### Crystals that contain aluminium: densities

The values of densities shown here for 14 crystals that contain aluminium were obtained from calculations with PBE, run in VASP. The mean atomic mass is not a result of the calculations, but follows directly from the chemical formula.

\begin{tabular}{lrr}
\hline
crystal & density (g/cm³) & mean atomic mass (u) \\
\hline
AlH2 (Pnnn) & 1.10 & 9.7 \\
Al4Cl (Pm-3m) & 1.82 & 28.7 \\
AlH (C2/m) & 2.07 & 14.0 \\
Ca2Al2O (P-3m1) & 2.51 & 30.0 \\
AlO2 (P4\_2/nnm) & 2.95 & 19.7 \\
Al2B2As (P4/mbm) & 3.33 & 30.1 \\
Al3BN2 (P4/mmm) & 3.51 & 20.0 \\
AlIn3Sb2 (R-3m) & 3.78 & 102.5 \\
Al2Cu (P-3m1) & 4.40 & 39.2 \\
AlIn2As2P (I4/mmm) & 4.52 & 72.9 \\
AlIn3As4 (P-43m) & 4.98 & 83.9 \\
Al2Rh (Cmmm) & 5.12 & 52.3 \\
Al5Co3Ni2 (P1) & 6.02 & 42.9 \\
Al5Ni2Pd3 (P4/mmm) & 6.99 & 57.2 \\
\hline
\end{tabular}

In most pairs of crystals, the one with the higher density also has the higher mean atomic mass. The tendency does not hold for Al5Co3Ni2 and AlIn3Sb2. Although the density of Al5Co3Ni2 is higher (6.02 g/cm³ compared with 3.78 g/cm³), its mean atomic mass of 42.9 u is lower than the 102.5 u of AlIn3Sb2.

AlIn3Sb2 is less dense than Al5Co3Ni2 even though its atoms are heavier on average. The reason is that the volume per atom of AlIn3Sb2 is 44.98 Å³, compared with 11.83 Å³ for Al5Co3Ni2, and in the ratio that defines density this larger volume wins out. Of all the entries, Al5Ni2Pd3 reaches the highest density and AlH2 the lowest, with 6.99 g/cm³ and 1.10 g/cm³ respectively.